# Results for elemental crystals: density of states near the Fermi level and Fermi velocity

Below are density of states near the Fermi level and Fermi velocity of 10 elemental crystals. All values come from WC calculations run in FLEUR MaX-R8.1. Relaxation was done separately, with PBE, ahead of these calculations.

```json
[
  {"crystal": "Ru (bcc)", "DOS within 0.2 eV of the Fermi level (states/eV per atom)": 1.969, "mean Fermi velocity (×10⁵ m/s)": 3.6},
  {"crystal": "As (Pm-3m)", "DOS within 0.2 eV of the Fermi level (states/eV per atom)": 0.441, "mean Fermi velocity (×10⁵ m/s)": 15.8},
  {"crystal": "Pt (fcc)", "DOS within 0.2 eV of the Fermi level (states/eV per atom)": 1.874, "mean Fermi velocity (×10⁵ m/s)": 4.1},
  {"crystal": "Ru (fcc)", "DOS within 0.2 eV of the Fermi level (states/eV per atom)": 1.106, "mean Fermi velocity (×10⁵ m/s)": 6.6},
  {"crystal": "Sn (fcc)", "DOS within 0.2 eV of the Fermi level (states/eV per atom)": 0.546, "mean Fermi velocity (×10⁵ m/s)": 14.5},
  {"crystal": "Sn (I4/mmm)", "DOS within 0.2 eV of the Fermi level (states/eV per atom)": 0.549, "mean Fermi velocity (×10⁵ m/s)": 14.5},
  {"crystal": "In (Pm-3m)", "DOS within 0.2 eV of the Fermi level (states/eV per atom)": 0.561, "mean Fermi velocity (×10⁵ m/s)": 13.1},
  {"crystal": "Sn (Pm-3m)", "DOS within 0.2 eV of the Fermi level (states/eV per atom)": 0.599, "mean Fermi velocity (×10⁵ m/s)": 13.3},
  {"crystal": "In (fcc)", "DOS within 0.2 eV of the Fermi level (states/eV per atom)": 0.483, "mean Fermi velocity (×10⁵ m/s)": 13.6},
  {"crystal": "Ta (fcc)", "DOS within 0.2 eV of the Fermi level (states/eV per atom)": 1.244, "mean Fermi velocity (×10⁵ m/s)": 5.5}
]
```

As has the highest Fermi velocity (15.8 ×10⁵ m/s), Ru (bcc) the lowest (3.6 ×10⁵ m/s). Where the Fermi velocity is higher, the density of states near the Fermi level is lower in most cases. Not every pair follows this. For Sn (I4/mmm) the Fermi velocity is 14.5 ×10⁵ m/s, for In (fcc) it is 13.6 ×10⁵ m/s, yet the density of states near the Fermi level of Sn (I4/mmm), at 0.549 states/eV per atom, is higher than the 0.483 states/eV per atom of In (fcc). The mean Fermi velocity is 14.1 ×10⁵ m/s among the 3 crystals that contain tin and 8.9 ×10⁵ m/s among the rest.